Debye temperature and elastic constant C12 of crystals that contain caesium

For 11 crystals that contain caesium, the Debye temperature and elastic constant C12 were calculated with PET-OMat-S using UPET. The values are given below.

```
crystal             structure  elastic Debye temperature (K)  C12 (GPa)
CsPbI3       cubic perovskite                            106        5.1
CsNiCl3              P6_3/mmc                            148        9.4
CsRbAl2Cl6              F-43m                            192       13.9
CsHgCl3      cubic perovskite                            161       18.3
Cs2CuPbBr6              Fm-3m                            126       20.9
Cs2TlNiF6               Fm-3m                            249       28.3
Cs2NaCoF6               Fm-3m                            245       29.7
Cs2ZrZn3F12              R-3m                            274       32.1
CsBiO3       cubic perovskite                            355       36.3
CsTi2P2                I4/mmm                            228       39.3
CsOs2S6                 Fd-3m                            282       43.4
```

The highest Debye temperature in the table is found for CsBiO3 (355 K), and the lowest Debye temperature for CsPbI3 (106 K). Debye temperature and elastic constant C12 follow each other loosely: the crystals with a higher Debye temperature are mostly those with a higher elastic constant C12.

An exception is found for CsRbAl2Cl6 and Cs2CuPbBr6: CsRbAl2Cl6 has the higher Debye temperature of the two (192 K against 126 K), yet its elastic constant C12 is lower (13.9 GPa against 20.9 GPa). The 3 crystals that contain chlorine have a mean Debye temperature of 167 K. For the remaining crystals it is 233 K.